### Films with (0001) faces: density of states near the Fermi level and work function

None of the values below were measured. The density of states near the Fermi level and work function of these 17 films with (0001) faces were calculated with PBEsol in SIESTA. Before these calculations, the crystal structures had been relaxed with PBE.

```json
[
  {"crystal": "Fe2Ni2W(0001)", "crystal structure": "–", "film": "8 Å, W at the surface", "DOS within 0.2 eV of the Fermi level (states/eV per atom)": 1.163, "work function (eV)": 3.086},
  {"crystal": "Fe3Ni2(0001)", "crystal structure": "–", "film": "8 Å, Fe at the surface", "DOS within 0.2 eV of the Fermi level (states/eV per atom)": 1.391, "work function (eV)": 3.402},
  {"crystal": "Pb(0001)", "crystal structure": "–", "film": "15 Å, Pb at the surface", "DOS within 0.2 eV of the Fermi level (states/eV per atom)": 0.686, "work function (eV)": 3.626},
  {"crystal": "Fe2Ni2Ru(0001)", "crystal structure": "–", "film": "8 Å, Ru at the surface", "DOS within 0.2 eV of the Fermi level (states/eV per atom)": 1.107, "work function (eV)": 3.680},
  {"crystal": "Fe2O3(0001)", "crystal structure": "R-3c", "film": "8.9 Å", "DOS within 0.2 eV of the Fermi level (states/eV per atom)": 0.833, "work function (eV)": 3.798},
  {"crystal": "Ti(0001)", "crystal structure": "hcp", "film": "13.9 Å", "DOS within 0.2 eV of the Fermi level (states/eV per atom)": 1.498, "work function (eV)": 3.908},
  {"crystal": "Sn2Pb3(0001)", "crystal structure": "–", "film": "15 Å, Sn at the surface", "DOS within 0.2 eV of the Fermi level (states/eV per atom)": 0.650, "work function (eV)": 3.921},
  {"crystal": "Cd2Pb3(0001)", "crystal structure": "–", "film": "15 Å, Cd at the surface", "DOS within 0.2 eV of the Fermi level (states/eV per atom)": 0.653, "work function (eV)": 3.926},
  {"crystal": "Al(0001)", "crystal structure": "P6_3/mmc", "film": "11.7 Å", "DOS within 0.2 eV of the Fermi level (states/eV per atom)": 0.438, "work function (eV)": 3.967},
  {"crystal": "In3Ni2(0001)", "crystal structure": "P-3m1", "film": "16.1 Å", "DOS within 0.2 eV of the Fermi level (states/eV per atom)": 0.401, "work function (eV)": 4.119},
  {"crystal": "VSi2(0001)", "crystal structure": "P6_422", "film": "4.2 Å", "DOS within 0.2 eV of the Fermi level (states/eV per atom)": 0.791, "work function (eV)": 4.218},
  {"crystal": "Ga3Ni2(0001)", "crystal structure": "P-3m1", "film": "9.9 Å", "DOS within 0.2 eV of the Fermi level (states/eV per atom)": 0.362, "work function (eV)": 4.249},
  {"crystal": "Ge2Pb3(0001)", "crystal structure": "–", "film": "15 Å, Ge at the surface", "DOS within 0.2 eV of the Fermi level (states/eV per atom)": 0.564, "work function (eV)": 4.393},
  {"crystal": "FeCo2(0001)", "crystal structure": "CdI2 type", "film": "18.5 Å", "DOS within 0.2 eV of the Fermi level (states/eV per atom)": 1.200, "work function (eV)": 4.829},
  {"crystal": "Fe3Re(0001)", "crystal structure": "P6_3/mmc", "film": "4.0 Å", "DOS within 0.2 eV of the Fermi level (states/eV per atom)": 1.302, "work function (eV)": 4.900},
  {"crystal": "Co(0001)", "crystal structure": "hcp", "film": "6.0 Å", "DOS within 0.2 eV of the Fermi level (states/eV per atom)": 1.208, "work function (eV)": 4.950},
  {"crystal": "Rh3W(0001)", "crystal structure": "P6_3/mmc", "film": "4.4 Å", "DOS within 0.2 eV of the Fermi level (states/eV per atom)": 1.385, "work function (eV)": 5.076}
]
```

Whatever connection there may be between density of states near the Fermi level and work function, it does not show up in these numbers. On average, the density of states near the Fermi level comes to 1.166 states/eV per atom for the 6 crystals that contain iron, and to 0.785 states/eV per atom for the rest.